Single layers: mean nearest-neighbour distance and work function

All entries are calculated values: the mean nearest-neighbour distance and work function of 10 single layers, computed with LDA using Quantum ESPRESSO.

```
crystal    mean nearest-neighbour distance (Å)  work function (eV)
TiNbSe                                   2.621                4.54
Ti2Te3S                                  2.579                5.03
TiCl2                                    2.420                4.32
Cl                                       2.542                6.48
LiFeI4                                   2.683                5.72
CuSe2C2N2                                1.439                5.38
NiO                                      1.848                5.20
I                                        3.150                5.47
NbCoS4                                   2.288                5.38
CrS2                                     2.260                5.23
```

A comparison of the work function and mean nearest-neighbour distance columns reveals no consistent trend. I and CuSe2C2N2 mark the two ends of the mean nearest-neighbour distance range, at 3.150 Å and 1.439 Å respectively.